### Films that contain copper: electron affinity, minimum direct gap and ionisation energy

For 14 films that contain copper, the table gives the electron affinity, minimum direct gap and ionisation energy as LDA calculations in VASP yield them. The crystal structures rest on a relaxation with PBEsol, carried out before the present calculations.

```
crystal            crystal structure                     film  electron affinity (eV)  minimum direct gap (eV)  ionisation energy (eV)
Cu2O(111)                      Pn-3m                    7.3 Å                   4.599                     0.62                   5.215
CuScO2(11-20)                      –  10 Å, Sc at the surface                   2.381                     2.29                   4.667
Sc2InCu3O6(11-20)                  –  10 Å, In at the surface                   3.920                     1.08                   4.913
Cu4SO(110)                     P-43m                    6.4 Å                   4.923                     0.96                   5.555
ScAlCu2O4(010)                  C2/m                    7.6 Å                   2.724                     2.01                   4.709
AlInCu2O4(11-20)               P-3m1                    7.7 Å                   4.504                     0.42                   4.915
CuH(11-20)                  wurtzite                    5.7 Å                   3.794                     1.48                   4.573
Cu2GeS3(010)                      Cc                   11.1 Å                   4.832                     0.45                   5.280
CuCl(110)                zinc blende                    9.4 Å                   4.386                     1.13                   5.519
CuAgBrCl(11-20)                 P3m1                    7.9 Å                   4.733                     1.08                   5.814
CuAgS(100)                      Cmcm                    7.8 Å                   4.355                     1.58                   5.807
AlCuO2(11-20)               P6_3/mmc                    7.1 Å                   3.500                     1.57                   5.063
SrCu2S2(101)                  I4/mmm                   10.7 Å                   4.093                     0.63                   4.720
GaCu2BSe4(100)                   I-4                   10.8 Å                   5.264                     0.42                   5.515
```

The table shows a tendency for the electron affinity to increase along with the ionisation energy. CuAgS(100) and Cu2GeS3(010) run against this trend: CuAgS(100) has the higher ionisation energy (5.807 eV against 5.280 eV), yet its electron affinity is smaller, 4.355 eV against 4.832 eV. For ScAlCu2O4(010) the ionisation energy is 4.709 eV and for SrCu2S2(101) it is 4.720 eV, almost the same, but the electron affinity reaches 2.724 eV and 4.093 eV respectively.